The following table contains calculated change in volume per atom and distance to the site's neighbours for 13 germanium-doped crystals that contain silicon. The calculations were done with GFN1-xTB in tblite.

\begin{tabular}{lrrrr}
\hline
crystal & crystal structure & defect & change in volume (\%) & mean distance to neighbours (Å) \\
\hline
SiC7 & P-42m & Ge-doped, −1\% biaxial strain in the (001) plane, cell of 32 atoms & 0.341 & 1.825 \\
Si5SnN8 & Pm & Ge-doped, cell of 28 atoms & 1.366 & 1.932 \\
Si3SnC4 & R3m & Ge-doped, cell of 32 atoms & -0.522 & 1.962 \\
Si5SnC6 & P3m1 & Ge-doped, cell of 48 atoms & 0.380 & 1.994 \\
Si4SnC5 & R3m & Ge-doped, cell of 70 atoms & 0.198 & 2.030 \\
Si4PbC5 & R3m & Ge-doped, cell of 40 atoms & 0.343 & 2.048 \\
SiN2 & Pa-3 & Ge-doped, cell of 24 atoms & 1.828 & 2.051 \\
Si5PbC6 & Cm & Ge-doped, cell of 24 atoms & 0.574 & 2.055 \\
CoSi2 & fluorite & Ge-doped, cell of 24 atoms & 0.514 & 2.392 \\
Si & R-3m & Ge-doped, +1\% biaxial strain in the (111) plane, cell of 32 atoms & 0.197 & 2.470 \\
Si5Sn & Fmm2 & Ge-doped, cell of 36 atoms & 0.235 & 2.503 \\
Si3Sn & P-3m1 & Ge-doped, cell of 32 atoms & 0.378 & 2.504 \\
SiSn & R3m & Ge-doped, cell of 30 atoms & 0.526 & 2.649 \\
\hline
\end{tabular}

I obtain the largest distance to the site's neighbours for Ge-doped SiSn, with 2.649 Å, and the smallest for Ge-doped SiC7, with 1.825 Å. I could not identify a clear trend linking the distances to the site's neighbours to the changes in volume per atom in this set. The 6 crystals that contain carbon have a mean distance to the site's neighbours of 1.986 Å, compared with 2.357 Å for the others.